We calculated the band gap and effective electron mass of 11 crystals of three elements with PBE, using FLEUR, and the results are given below. The geometries used here came from an earlier relaxation with LDA.

| crystal | structure | band gap (eV) | electron mass (mₑ) |
|---|---|---|---|
| LaScO3 | R-3c | 4.12 | 1.157 |
| YInN2 | R-3m | 1.91 | 0.201 |
| Al2AsP | R3m | 1.34 | 0.316 |
| KMgSb | P4/nmm | 1.34 | 0.277 |
| YGaN2 | P3m1 | 1.08 | 0.156 |
| HfPtSn | half-Heusler | 0.96 | 0.742 |
| Mg4HgO5 | Immm | 0.94 | 0.335 |
| TaCuO3 | R-3c | 0.81 | 0.591 |
| PdAsP | Cc | 0.50 | 0.305 |
| TaNbN2 | Imm2 | 0.46 | 0.463 |
| NbIrS | Pmn2_1 | 0.40 | 0.615 |

- Across the table, the band gap gave no clear indication of the effective electron mass.
- Taken as a group, the 3 crystals that contain oxygen averaged 0.694 mₑ in effective electron mass, the remaining ones 0.384 mₑ.
- Of all entries, the effective electron mass was largest for LaScO3 (1.157 mₑ) and smallest for YGaN2 (0.156 mₑ).